# Calculated bulk modulus and elastic constant C33 for crystals of three elements

For 19 crystals of three elements, the bulk modulus and elastic constant C33 given below were obtained from SevenNet-l3i5 calculations performed in SevenNet.

```
crystal           bulk modulus (GPa)  C33 (GPa)
HfMo2N3 (P-3m1)                  339     659.32
NbVC2 (P-6m2)                    245     657.18
HfTiN2 (P-6m2)                   277     571.99
FeCo2Ni (I4/mmm)                 205     312.75
Co2NiRu2 (R3m)                   164     311.34
GeSnN2 (R-3m)                    213     302.12
PdIrGe (P4/nmm)                  142     296.51
CoNi6Pd (P4/mmm)                 221     287.67
HfGeO4 (I-4m2)                   167     240.80
NbCo2Rh (P4/mmm)                 207     234.07
Co2Ni2Pt (R3m)                   160     233.30
Si5Ge2C3 (P3m1)                   96     144.25
Sn2SeO3 (R-3m)                    67     143.53
In2AsN (P-4m2)                    74      97.81
SrSnF4 (R-3m)                     68      95.78
In2CO (P3m1)                      94      92.83
AlGa2As3 (I-4m2)                  62      88.66
CdPbSe2 (R-3m)                    58      84.45
LiCuCl2 (P4/mmm)                  44      58.67
```

Across the table, bulk modulus and elastic constant C33 tend to increase together: crystals with a higher bulk modulus mostly have a higher elastic constant C33. CoNi6Pd and FeCo2Ni run counter to this trend. The bulk modulus is 221 GPa for CoNi6Pd and 205 GPa for FeCo2Ni, whereas the elastic constant C33 is 287.67 GPa and 312.75 GPa, so that the elastic constant C33 of CoNi6Pd is lower despite its higher bulk modulus. The bulk modulus of HfMo2N3, 339 GPa, is the highest bulk modulus in the set. At the other end lies LiCuCl2, with 44 GPa.